### Elastic constant C13, longitudinal speed of sound and volume per atom of elemental crystals

The table lists elastic constant C13, longitudinal speed of sound and volume per atom for 6 elemental crystals. All values were calculated with LDA in SIESTA 5.4.2.

```
crystal  structure  C13 (GPa)  longitudinal speed of sound (km/s)  volume per atom (Å³)
Mg             hcp      24.61                               6.266                21.561
Al             hcp      54.12                               6.174                15.837
Sn          I4/mmm      53.27                               3.173                26.209
Sn        P6_3/mmc      22.95                               3.696                34.293
Mg            R-3m      22.87                               6.230                21.565
Se          P3_121      41.38                               3.862                23.549
```

Where the volume per atom is larger, the longitudinal speed of sound is usually lower. The trend is not followed by Mg (hcp) and Al. The volume per atom of Mg (hcp) is larger (21.561 Å³, against 15.837 Å³ for Al), while the longitudinal speed of sound of Mg (hcp), at 6.266 km/s, is higher than the 6.174 km/s of Al.